Below are the densities of states near the Fermi level of 11 crystals of two elements, as calculated using PBEsol in VASP. The mean atomic mass column comes from the formula alone and involves no calculation.

| crystal | structure | mean atomic mass (u) | DOS within 0.2 eV of the Fermi level (states/eV per atom) |
|---|---|---|---|
| LiHg3 | P6_3/mmc | 152.18 | 0.309 |
| RbN2 | I4/mmm | 37.83 | 0.640 |
| GeTe2 | rutile | 109.28 | 0.816 |
| CrCo2 | I4/mmm | 56.62 | 1.468 |
| Cd7Sn | P4/mmm | 113.20 | 0.363 |
| ZnAu | R-3m | 131.18 | 0.304 |
| InAu2 | P6_3/mmc | 169.59 | 0.253 |
| Mg3In | Cu3Au type | 46.93 | 0.399 |
| NbP | Cmcm | 61.94 | 0.547 |
| NaTl3 | Cu3Au type | 159.03 | 0.512 |
| CdAg2 | I4/mmm | 109.38 | 0.269 |

There is a general tendency for the density of states near the Fermi level to be lower where the mean atomic mass is higher. This does not hold for every pair. NaTl3 has the higher mean atomic mass (159.03 u against 109.38 u for CdAg2), yet its density of states near the Fermi level is higher: 0.512 states/eV per atom against 0.269 states/eV per atom. For density of states near the Fermi level, the extremes are CrCo2 at 1.468 states/eV per atom and InAu2 at 0.253 states/eV per atom, the former being the highest and the latter the lowest in the table.